### Calculated density and mean nearest-neighbour distance of crystals that contain arsenic

The data set covers 15 crystals that contain arsenic. Their density and mean nearest-neighbour distance are computed values, from PET-MAD-S 1.6 calculations run in UPET. Mean atomic mass depends only on the formula, so it is listed as given rather than computed.

| crystal | structure | mean atomic mass (u) | density (g/cm³) | mean nearest-neighbour distance (Å) |
|---|---|---|---|---|
| Sb2AsP | R3m | 87.35 | 5.27 | 2.609 |
| Tl2Ag2AsCl | Pmn2_1 | 122.48 | 7.27 | 2.681 |
| GaIn3As4 | P-43m | 89.23 | 5.50 | 2.544 |
| Ga5As2P3 | I-4m2 | 59.14 | 4.62 | 2.387 |
| In2BAsN2 | Imm2 | 57.23 | 6.42 | 1.860 |
| CuGeAsTe | R3m | 84.67 | 5.69 | 2.452 |
| Al6SbAs5 | P3m1 | 54.86 | 3.80 | 2.474 |
| Mo2As2O | R-3m | 71.55 | 5.97 | 2.118 |
| AlGa2InSb2As2 | Pm | 84.33 | 5.14 | 2.550 |
| Al4AsP3 | Amm2 | 34.47 | 2.71 | 2.382 |
| AlGa5As6 | P3m1 | 68.76 | 5.00 | 2.455 |
| YZn3As2P | P-6m2 | 66.55 | 4.28 | 2.397 |
| InAs | P4/mmm | 94.87 | 6.60 | 2.876 |
| Ga2In4Sb3As3 | Cm | 99.06 | 5.56 | 2.614 |
| Al3GaIn2As6 | Cm | 69.15 | 4.66 | 2.485 |

Across the set, mean nearest-neighbour distance ranges from 1.860 Å for In2BAsN2 to 2.876 Å for InAs. Crystals with a larger mean nearest-neighbour distance generally also have a higher mean atomic mass, although the pattern is not without exceptions. The trend does not hold for Al6SbAs5 and Mo2As2O. Although Al6SbAs5 has the larger mean nearest-neighbour distance of the two (2.474 Å versus 2.118 Å), its mean atomic mass of 54.86 u is lower than that of Mo2As2O (71.55 u).